## Calculated density of states near the Fermi level, volume per atom and formation energy of crystals that contain nitrogen

We start with 17 crystals that contain nitrogen. Their density of states near the Fermi level, volume per atom and formation energy were calculated with optB88-vdW in VASP 6.6.1, and the table shows the results. Do not mistake the mean atomic mass for a computed property, because it comes straight from the formula of each crystal.

```
crystal            DOS within 0.2 eV of the Fermi level (states/eV per atom)  mean atomic mass (u)  volume per atom (Å³)  formation energy (eV/atom)
WMoN (I4_1md)                                                            0.6                    98                 12.21                     −0.3057
HfN (zinc blende)                                                        0.3                    96                 14.73                     −1.6714
ZrHf3N4 (P-6m2)                                                          0.3                    85                 11.79                     −1.9367
TaMoN2 (P6_3/mmc)                                                        0.3                    76                 10.52                     −0.8418
Zr2HfN3 (I4/mmm)                                                         0.3                    67                 11.98                     −1.9813
V2W2CN3 (Pmm2)                                                           0.3                    65                  9.67                     −0.6455
Sr2N (R-3m)                                                              0.3                    63                 29.00                     −0.7493
MoN (zinc blende)                                                        1.1                    55                 12.56                     −0.2523
ZrMo3N4 (P-6m2)                                                          0.5                    54                 10.64                     −0.7133
NbMoN2 (P6_3/mmc)                                                        0.3                    54                 10.59                     −0.8763
VMoN (I4_1md)                                                            0.5                    54                 11.27                     −0.7189
ZrNb3N4 (P-6m2)                                                          0.2                    53                 11.06                     −1.4795
TiMoN (I4_1md)                                                           0.7                    53                 12.08                     −0.9550
ScV2BrN2 (P-6m2)                                                         0.8                    42                 13.17                     −1.1192
ZrTi3N4 (P-6m2)                                                          0.4                    36                 10.23                     −1.8216
Ca2N (R-3m)                                                              0.3                    31                 23.42                     −0.9711
Al2B2SbN3 (P-6m2)                                                        0.5                    30                 14.41                      1.9128
```

In this table the density of states near the Fermi level and the volume per atom show no clear relation to each other.